Calculated distance to the site's neighbours and change in volume per atom of point defects in crystals that contain gallium

Below you will find 11 point defects in crystals that contain gallium, each with its distance to the site's neighbours and change in volume per atom. These numbers were calculated, not measured: the method is PBEsol, and the program is the unnamed code.

| crystal | crystal structure | defect | mean distance to neighbours (Å) | change in volume (%) |
|---|---|---|---|---|
| GaAlP2 | R3m | Ge-doped, cell of 28 atoms | 2.41 | -0.577 |
| Ga2In2As3N | Pm | 25% Sn | 2.43 | 3.716 |
| Ga3B4P7 | I-4m2 | 25% Al | 2.30 | 8.639 |
| Al2GaIn3Sb6 | P-4m2 | Sn-doped, cell of 24 atoms | 2.87 | 1.279 |
| Ga4SnSb2Te | I-42m | I-doped, cell of 32 atoms | 2.95 | 1.922 |
| Al5GaAs3P3 | P3m1 | Zn-doped, cell of 48 atoms | 2.40 | -0.194 |
| ThGa2 | I4_1/amd | 25% In, +1.6% biaxial strain in the (001) plane | 2.55 | 4.177 |
| GaAgTe2 | I-42d | 25% As | 2.47 | -6.082 |
| AlGaAg2S4 | I-4 | Cd-doped, cell of 40 atoms | 2.49 | 1.090 |
| Ga2SbAs | Pmm2 | 8.33% Sn | 2.60 | 0.777 |
| GaCdSbS | R3m | Ge-doped, cell of 28 atoms | 2.58 | 0.819 |

The distance to the site's neighbours runs from 2.30 Å for Ga3B4P7 with 25% Al up to 2.95 Å for I-doped Ga4SnSb2Te. Knowing the change in volume per atom of a crystal here does not tell you much about its distance to the site's neighbours. Averaged over the 4 crystals that contain antimony, the distance to the site's neighbours is 2.75 Å. Over all the others, it is 2.44 Å.